Computed outward shift of the neighbours and maximum shift of a host atom for a set of point defects in crystals that contain selenium

This entry collects outward shift of the neighbours and maximum shift of a host atom for 11 point defects in crystals that contain selenium. The values come from MACE-MPA-0+D3(BJ) calculations carried out in MACE.

```
crystal	crystal structure	defect	mean outward shift of neighbours (Å)	max. shift of a host atom (Å)
Zn6Te2Se3S	P3m1	Te vacancy (site 2 of 2), cell of 35 atoms	-0.221	0.79
WSe2	P6_3/mmc	W vacancy, cell of 23 atoms	-0.106	0.15
Ga4Se3S	P3m1	Se vacancy (site 2 of 3), +2% biaxial strain in the (0001) plane, cell of 31 atoms	-0.203	0.20
Bi4Se3	R-3m	Se-on-Bi antisite (next to 6 Se), cell of 28 atoms	0.058	0.29
W2SeS3	Pmm2	S vacancy (site 1 of 3), cell of 23 atoms	-0.051	0.14
WSeS	P-6m2	W vacancy (next to 6 S), cell of 35 atoms	-0.047	0.07
WMoSeS3	P3m1	Se-on-Mo antisite (next to 6 S), cell of 36 atoms	0.071	0.22
Ga2TeSe	P-3m1	Ga vacancy (next to 1 Ga and 3 Te), cell of 31 atoms	-0.286	1.42
Al3Ga5Se6S2	P3m1	Al vacancy (site 2 of 3), cell of 47 atoms	-0.631	1.33
Hf3SeS5	P3m1	S vacancy (site 2 of 5), cell of 35 atoms	0.120	0.13
W2Se3S	P-3m1	Se vacancy (site 3 of 3), cell of 35 atoms	0.105	0.11
```

Crystals with a larger maximum shift of a host atom generally have a smaller outward shift of the neighbours, though not without exception. The Se-on-Bi antisite in Bi4Se3 and the W vacancy in WSe2 run against this trend. The maximum shift of a host atom of the Se-on-Bi antisite in Bi4Se3 is larger (0.29 Å versus 0.15 Å), while its outward shift of the neighbours is larger (0.058 Å versus −0.106 Å).